## Computed elastic constant C11, density and elastic constant C44 of selected crystals with the fcc structure

I calculated the elastic constant C11, density and elastic constant C44 for 11 crystals with the fcc structure with PET-OMAD-S, using UPET, and list the results below.

```
crystal  C11 (GPa)  density (g/cm³)  C44 (GPa)
Hf          124.71             13.7         57
Ru          545.36             12.6        237
Pb           44.45             11.4         13
Ag          147.89             10.8         53
Sn           49.64              7.5         12
Zr           77.03              6.8         32
Ti           87.37              4.8         50
Ba            9.10              3.9         10
Sc           72.29              3.2         30
Mg           54.34              1.8         23
K             3.61              0.9          2
```

The elastic constant C11 ranges from 3.61 GPa for K to 545.36 GPa for Ru. I see a general tendency for elastic constant C44 and elastic constant C11 to increase together. Hf goes against this. Its elastic constant C44 is higher than that of Ag (57 GPa against 53 GPa), yet its elastic constant C11 is lower (124.71 GPa against 147.89 GPa).